Using GPAW, r2SCAN calculations were carried out for 13 crystals of two elements. The table holds their calculated minimum optical phonon frequency and elastic constant C11.

```
crystal              min. optical phonon at Γ (cm⁻¹)  C11 (GPa)
K3Bi (Fm-3m)                                   59.13         18
HgTe (P3_221)                                  20.10         28
LiGa (Fd-3m)                                  179.19         77
SrSi2 (P4_132)                                 66.49         91
Si3As4 (P-43m)                                102.59        111
PdTe (NiAs type)                               70.17        137
LuGa3 (Cu3Au type)                            100.59        142
SiGe3 (P-4m2)                                  95.30        165
HfZn2 (cubic Laves)                           102.18        210
BaB6 (Pm-3m)                                  195.62        394
CoSi (P2_13)                                  206.92        419
SrB6 (Pm-3m)                                  172.20        433
NbB2 (P6/mmm)                                 424.69        610
```

NbB2 had the highest elastic constant C11, at 610 GPa, and K3Bi the lowest, at 18 GPa. The minimum optical phonon frequency mostly rose with the elastic constant C11 across the table. Against this, SiGe3 had a higher elastic constant C11 than LiGa (165 GPa and 77 GPa), while its minimum optical phonon frequency was lower (95.30 cm⁻¹ and 179.19 cm⁻¹). For the 3 entries that contain boron, the mean elastic constant C11 came to 479 GPa. For the others it came to 140 GPa.